**Computed ionisation energy, electron affinity, band gap and surface energy of films that contain cadmium**

This entry collects ionisation energy, electron affinity, band gap and surface energy of 15 films that contain cadmium, each obtained with r2SCAN in GPAW.

| crystal | crystal structure | film | ionisation energy (eV) | electron affinity (eV) | band gap (eV) | surface energy (J/m²) |
|---|---|---|---|---|---|---|
| CdPbTeS(11-20) | R3m | 4.2 Å | 5.34 | 3.3 | 2.03 | 0.15 |
| CdZnS2(11-20) | P3m1 | 5.9 Å | 6.33 | 3.7 | 2.68 | 0.44 |
| Cd2SeS(10-10) | P6_3mc | 11.0 Å | 5.83 | 4.6 | 1.21 | 0.45 |
| CdHg2Te3(11-20) | P3m1 | 9.2 Å | 5.29 | 4.1 | 1.21 | 0.19 |
| CdSnPbTe3(11-20) | P3m1 | 8.8 Å | 4.85 | 4.1 | 0.77 | 0.18 |
| KCdSb(100) | P4/nmm | 19.2 Å | 3.35 | 2.8 | 0.53 | 0.36 |
| ZnCdTe2(100) | Pmn2_1 | 9.0 Å | 5.65 | 3.4 | 2.27 | 0.23 |
| CdPbSe2(10-10) | P6_3mc | 11.0 Å | 5.53 | 3.8 | 1.68 | 0.20 |
| CdGeP2(110) | I-42d | 6.1 Å | 5.59 | 4.8 | 0.82 | 0.75 |
| CdPbSeS(10-10) | P6_3mc | 7.1 Å | 5.52 | 3.6 | 1.95 | 0.17 |
| BaCd2P2(10-11) | P-3m1 | 3.4 Å | 3.97 | 2.4 | 1.56 | 0.51 |
| CdSnAs2(110) | I-42d | 8.7 Å | 5.18 | 4.3 | 0.88 | 0.56 |
| CdSe(110) | zinc blende | 8.6 Å | 5.99 | 4.2 | 1.76 | 0.36 |
| ZnBeCdSe3(11-20) | P3m1 | 7.9 Å | 6.07 | 3.6 | 2.43 | 0.29 |
| Cd3TeSe2(110) | Cmc2_1 | 8.7 Å | 5.92 | 4.0 | 1.91 | 0.28 |

The band gap of CdZnS2(11-20), 2.68 eV, is the largest band gap listed, while that of KCdSb(100), 0.53 eV, is the smallest band gap. Where the ionisation energy is higher, the band gap is mostly larger too. Compare Cd2SeS(10-10) with CdPbTeS(11-20): the ionisation energy is 5.83 eV against 5.34 eV, while the band gap is 1.21 eV against 2.03 eV, so the band gap of Cd2SeS(10-10) is smaller despite its higher ionisation energy. A close ionisation energy, 5.59 eV against 5.52 eV, does not give CdGeP2(110) and CdPbSeS(10-10) a close band gap, which is 0.82 eV against 1.95 eV.